The 9 films that contain oxygen in the table below are compared by their mean nearest-neighbour distance and band gap. Every entry is a calculated value, obtained with PBEsol as implemented in Quantum ESPRESSO.

```
crystal        crystal structure                     film  mean nearest-neighbour distance (Å)  band gap (eV)
NaVO3(001)                  C2/c                    5.5 Å                               1.7951           3.26
TiO2(001)                 P2_1/c                    7.4 Å                               1.8258           2.91
HfTiO4(010)             P2_12_12                   10.1 Å                               1.8904           2.92
LiCoO2(11-20)               R-3m                    7.0 Å                               1.8955           0.00
Ga2O3(0001)                 R-3c                   13.4 Å                               1.8958           2.81
V5S2O8(100)                    –   11 Å, S at the surface                               1.8971           0.00
Ti2O3(0001)                 R-3c                    6.9 Å                               1.9099           0.00
MgZnCdO3(100)               Imm2                    8.3 Å                               1.9700           1.00
CdO(001)                       –  12 Å, Cd at the surface                               2.3432           0.00
```

Of all the entries, CdO(001) shows the largest mean nearest-neighbour distance and NaVO3(001) the smallest: 2.3432 Å against 1.7951 Å. Crystals with a larger band gap tend, on the whole, to have a smaller mean nearest-neighbour distance. One departure from the rule concerns MgZnCdO3(100) and LiCoO2(11-20). Although MgZnCdO3(100) has the larger band gap (1.00 eV, compared with 0.00 eV), its mean nearest-neighbour distance of 1.9700 Å is larger than the 1.8955 Å of LiCoO2(11-20).